So what's in the table: 9 point defects in crystals that contain molybdenum, with change in volume per atom, density of states near the Fermi level and distance to the site's neighbours for each, worked out using r2SCAN in the unnamed plane-wave code.

| crystal | crystal structure | defect | change in volume (%) | DOS within 0.4 eV of the Fermi level (states/eV per atom) | mean distance to neighbours (Å) |
|---|---|---|---|---|---|
| Mo | bcc | 3.12% Sr | 1.90 | 0.574 | 2.8495 |
| Mo3P2C | R32 | B-doped, cell of 24 atoms | 0.56 | 0.409 | 2.3735 |
| ZrMo2 | I4_1/amd | Hf-doped, −0.8% biaxial strain in the (001) plane, cell of 24 atoms | −0.18 | 0.574 | 3.1628 |
| MoSiC | I4mm | As-doped, cell of 27 atoms | 3.28 | 0.506 | 2.6275 |
| TaMoN2 | P-6 | 16.7% Nb | 0.04 | 0.498 | 2.1670 |
| MoSiC2 | P3m1 | 11.1% Nb | 0.60 | 0.298 | 2.1081 |
| MoN | P6_3mc | Cl-doped, cell of 32 atoms | 3.01 | 0.377 | 2.4195 |
| AlMoB | Cmcm | 25% W | −0.07 | 0.201 | 2.3531 |
| NbW2Mo | Pmmm | 12.5% Ta | 0.03 | 0.434 | 2.7671 |

The largest change in volume per atom in the table belongs to As-doped MoSiC, at 3.28 %, and the smallest to Hf-doped ZrMo2, at −0.18 %. Sorting by distance to the site's neighbours doesn't put change in volume per atom in any recognisable order here.